Density and mean nearest-neighbour distance in a set of crystals with the cubic Laves structure

To get a feel for how such data can be read, we start from a table of 11 crystals with the cubic Laves structure. Their density and mean nearest-neighbour distance were calculated with PBE in SIESTA. One column needs no calculation at all: the mean atomic mass comes straight from the formula of each crystal.

```
crystal  density (g/cm³)  mean nearest-neighbour distance (Å)  mean atomic mass (u)
ScIr2               14.1                               2.7683                143.13
ZrV2                 6.4                               2.7549                 64.37
MgAl2                2.3                               2.8756                 26.09
CaIr2               12.9                               2.8380                141.51
SrAg2                6.7                               3.1604                101.12
Au2Bi               15.2                               3.0190                200.97
CaPt2               12.4                               2.8858                143.41
TaV2                10.3                               2.6706                 94.28
LiAg2                6.1                               2.9298                 74.23
YIr2                14.5                               2.8326                157.78
Cu2Au               12.9                               2.5926                108.02
```

For these crystals, the mean nearest-neighbour distance varies without any clear link to the mean atomic mass. Of all the crystals listed, SrAg2 has the largest mean nearest-neighbour distance (3.1604 Å) and Cu2Au the smallest (2.5926 Å).